**Computed mean nearest-neighbour distance and formation energy for crystals of space group Pmm2**

The mean nearest-neighbour distance and formation energy of 9 crystals of space group Pmm2 are listed in the table below. All values were calculated at the PET-MAD-S 1.6 level with UPET.

```
crystal     mean nearest-neighbour distance (Å)  formation energy (eV/atom)
LaPt2GeAs                                  2.67                       -1.03
Pb2SeS                                     2.98                       -0.69
AlGa3As3P                                  2.43                       -0.51
ZrHf2NbSi4                                 2.65                       -0.46
VPtIrRe                                    2.68                       -0.41
Al3GaBiSb3                                 2.68                       -0.18
InAg6Bi                                    2.94                        0.03
Cu3AsP                                     2.31                        0.05
InAlSb2                                    2.90                        0.06
```

When the mean nearest-neighbour distance is compared with the formation energy, no clear pattern emerges. Among the crystals considered, InAlSb2 has the highest formation energy, at 0.06 eV/atom, while the lowest formation energy, -1.03 eV/atom, is obtained for LaPt2GeAs.